### Point defects in crystals that contain carbon and their calculated maximum shift of a host atom, density of states near the Fermi level and outward shift of the neighbours

The table below lists the maximum shift of a host atom, density of states near the Fermi level and outward shift of the neighbours of 9 point defects in crystals that contain carbon, as calculated with PBEsol in the unnamed code.

```
crystal     crystal structure                                                     defect  max. shift of a host atom (Å)  DOS within 0.4 eV of the Fermi level (states/eV per atom)  mean outward shift of neighbours (Å)
Si5Ge3C2                   Cm                  C vacancy (site 1 of 2), cell of 29 atoms                            0.8                                                      0.185                                 −0.08
Hf2Ti4C3N3                 Cm  Ti-on-Hf antisite (next to 4 C and 2 N), cell of 24 atoms                            0.1                                                      0.306                                 −0.05
HfTaNb2C4                P4mm                 Nb vacancy (site 1 of 2), cell of 31 atoms                            0.1                                                      0.285                                  0.02
HfTa2NbC4                C2/m                        Hf-on-Ta antisite, cell of 32 atoms                            0.0                                                      0.292                                  0.03
Ti2VCN2                  P3m1         N vacancy (next to 3 Ti and 3 V), cell of 23 atoms                            0.1                                                      0.443                                  0.06
Zr8C3N5                    Cm                  C vacancy (site 3 of 3), cell of 31 atoms                            0.1                                                      0.275                                  0.08
Ti2CN                    R-3m                                C vacancy, cell of 27 atoms                            0.1                                                      0.321                                  0.10
NbVC2                   P-6m2                               Nb vacancy, cell of 35 atoms                            0.3                                                      0.679                                  0.13
NbWSi2C4                 P3m1                 Si vacancy (site 1 of 2), cell of 31 atoms                            0.2                                                      0.412                                  0.19
```

- A general tendency may be observed here: the higher the density of states near the Fermi level, the larger, as a rule, the outward shift of the neighbours.
- One exception is the Ti-on-Hf antisite in Hf2Ti4C3N3. Its density of states near the Fermi level of 0.306 states/eV per atom exceeds the 0.275 states/eV per atom of the C vacancy in Zr8C3N5, while its outward shift of the neighbours, at −0.05 Å, is smaller than that of the C vacancy in Zr8C3N5, at 0.08 Å.
- The N vacancy in Ti2VCN2 and the C vacancy in Ti2CN provide another counterexample. With 0.443 states/eV per atom against 0.321 states/eV per atom, the N vacancy in Ti2VCN2 has the higher density of states near the Fermi level of the two, but its outward shift of the neighbours, 0.06 Å, is smaller than the value of 0.10 Å for the C vacancy in Ti2CN.
- The density of states near the Fermi level ranges from 0.185 states/eV per atom for the C vacancy in Si5Ge3C2 to 0.679 states/eV per atom for the Nb vacancy in NbVC2.